### Maximum zone-centre phonon frequency without LO shift and minimum optical phonon frequency across a set of crystals that contain copper

In UPET, with PET-OMat-S, the maximum zone-centre phonon frequency without LO shift and minimum optical phonon frequency were calculated for 16 crystals that contain copper, and the table reports the results. Unlike the other columns, the mean atomic mass comes from the formula rather than from the calculations.

```
crystal       structure  max. phonon at Γ, no LO shift (cm⁻¹)  min. optical phonon at Γ (cm⁻¹)  mean atomic mass (u)
CuMoN2         P6_3/mmc                                   596                             -108                  46.9
CuAuGe2          Pmn2_1                                   208                               26                 101.4
CsCuBr3        P6_3/mmc                                   162                              -65                  87.2
Cu2NCl             P3m1                                   543                               57                  44.1
TiCuW2              R3m                                   253                              -63                 119.8
TiAl2Cu          Pmn2_1                                   397                               87                  41.3
MgCu2       cubic Laves                                   305                              101                  50.5
NiCu2Ag           F-43m                                   221                              153                  73.4
CoNiCu2           I-4m2                                   271                              187                  61.2
MgCuO2             R-3m                                   480                             -128                  30.0
AlCuSe2           I-42d                                   351                               57                  62.1
Li3Cu        Cu3Au type                                   418                              184                  21.1
Ni4CuAgSn2           Pm                                   230                               57                  80.5
CuAuSb           P4/nmm                                   185                               43                 127.4
In4Ni6CuPd         Pmm2                                   269                              -29                  81.8
Al5Cu4Ir3          Cmm2                                   385                              -72                  80.5
```

- Taken over the whole table, a lower maximum zone-centre phonon frequency without LO shift is mostly found together with a higher mean atomic mass.
- The tendency does not hold for CuMoN2 and Li3Cu. Of the two, CuMoN2 has the higher mean atomic mass (46.9 u against 21.1 u), while its maximum zone-centre phonon frequency without LO shift is higher: 596 cm⁻¹ against 418 cm⁻¹.
- A further case runs counter to this pattern. Of the two, In4Ni6CuPd has the higher mean atomic mass (81.8 u, against 73.4 u for NiCu2Ag), and still its maximum zone-centre phonon frequency without LO shift is higher, with 269 cm⁻¹ compared with 221 cm⁻¹.
- The maximum zone-centre phonon frequency without LO shift ranges from 162 cm⁻¹ for CsCuBr3 to 596 cm⁻¹ for CuMoN2.

For reading the table: a negative phonon frequency represents an imaginary one. The presence of such a frequency means the structure is not stable in this form.